Data set: beryllium-doped crystals and their substitution energy, change in volume per atom and maximum gap near the Fermi level

This exercise uses calculated data for 15 beryllium-doped crystals. The table gives substitution energy, change in volume per atom and maximum gap near the Fermi level, obtained with r2SCAN in the unnamed plane-wave code.

| crystal | crystal structure | defect | substitution energy (eV) | change in volume (%) | max. gap near the Fermi level (eV) |
|---|---|---|---|---|---|
| MgO2 | Pa-3 | Be-doped, cell of 48 atoms | 1.69 | -2.1 | 4.655 |
| SiO2 | P3_221 | Be-doped, cell of 27 atoms | 6.59 | 2.4 | 5.242 |
| BSb | zinc blende | Be-doped, cell of 32 atoms | -0.19 | 1.1 | 0.770 |
| GaCuSe2 | I-42d | Be-doped, cell of 40 atoms | 0.03 | -1.5 | 0.761 |
| ZnS | P6_3mc | Be-doped, cell of 32 atoms | -0.25 | -1.8 | 2.880 |
| SiC | P6_3mc | Be-doped, cell of 48 atoms | 3.83 | -0.2 | 1.853 |
| SnS | Pnma | Be-doped, cell of 32 atoms | -0.51 | -0.4 | 1.234 |
| GeTe | R3m | Be-doped, cell of 32 atoms | -0.07 | 0.3 | 0.644 |
| Mg2CdSeS2 | Cmc2_1 | Be-doped, cell of 36 atoms | 1.35 | -2.3 | 2.912 |
| ZnTe | zinc blende | Be-doped, cell of 32 atoms | 0.29 | -1.4 | 1.911 |
| MgGeP2 | I-42d | Be-doped, cell of 40 atoms | 0.85 | -2.1 | 1.709 |
| MgSiP2 | I-42d | Be-doped, cell of 40 atoms | 0.97 | -1.9 | 1.643 |
| GaBO3 | R-3c | Be-doped, cell of 40 atoms | 2.74 | 0.8 | 4.682 |
| GaN | wurtzite | Be-doped, cell of 36 atoms | 1.21 | -1.8 | 2.524 |
| PbSe | rock salt | Be-doped, cell of 32 atoms | 0.43 | -0.3 | 0.749 |

Of all the crystals, Be-doped SiO2 has the largest change in volume per atom, with 2.4 %. At the other end stands Be-doped Mg2CdSeS2, with -2.3 %. Plotting the maximum gap near the Fermi level against the change in volume per atom would give a scattered picture. In this table the two show no clear connection. Of the crystals in the table, 4 contain magnesium. Their average change in volume per atom is -2.1 %. For the remaining crystals the average is -0.3 %.